### Calculated band gaps of crystals that contain bismuth

Calculated values of band gaps for 15 crystals that contain bismuth follow. Method: LDA. Program: VASP. All calculations use structures relaxed earlier with rVV10. The formula, not the calculation, gives the mean atomic mass.

```
crystal             band gap (eV)  mean atomic mass (u)
GeBi3SbTe7 (P3m1)           0.294                   143
Bi2TeSe2 (R-3m)             0.424                   141
GeBi2Te2Se2 (R3m)           0.218                   129
ScBiSb2Te6 (Cm)             0.538                   126
AuBiPCl (R3m)               0.000                   118
GaGe2BiTe5 (P3m1)           0.000                   118
Au2Bi2PNCl2 (R3m)           0.000                   116
GeBi2Te2S2 (R3m)            0.416                   116
AuBiNCl (R3m)               0.000                   114
GeSnBi2Sb2S8 (R3m)          0.498                    79
GeBiSb3S7 (P3m1)            0.354                    73
VGe2BiS5 (P3m1)             0.000                    63
Ti2PbBiO6 (R3)              0.000                    61
BiSbAs2O8 (Pm)              2.983                    51
Ca2NbBiO6 (Pmm2)            1.453                    48
```

Averaged over the 3 crystals that contain oxygen, the band gap is 1.479 eV. Over the others it is 0.229 eV. No clear link between mean atomic mass and band gap appears here.